Computed Fermi velocity and mean nearest-neighbour distance for a set of crystals with the rock-salt structure

Every value in the table below is a calculated one: Quantum ESPRESSO was used with PBE to obtain the Fermi velocity and mean nearest-neighbour distance of 10 crystals with the rock-salt structure.

```
crystal,mean Fermi velocity (×10⁵ m/s),mean nearest-neighbour distance (Å)
CoO,1.0,2.124
VB,4.2,2.140
ScSe,6.3,2.737
TiN,7.0,2.124
CuSe,8.1,2.568
ZrN,10.1,2.297
PdSb,10.5,2.779
HfN,10.6,2.271
SiSn,12.7,2.828
AsTe,14.7,2.969
```

If you sort the table by mean nearest-neighbour distance, you will find that a larger mean nearest-neighbour distance generally means a higher Fermi velocity. One exception is worth pointing out: ScSe has a larger mean nearest-neighbour distance than HfN (2.737 Å against 2.271 Å), but its Fermi velocity is lower, 6.3 ×10⁵ m/s compared with 10.6 ×10⁵ m/s. The series TiN 2.124 Å, ZrN 2.297 Å, HfN 2.271 Å shows no steady group trend: as the element that changes moves down its group, the mean nearest-neighbour distance goes up at some steps and down at others.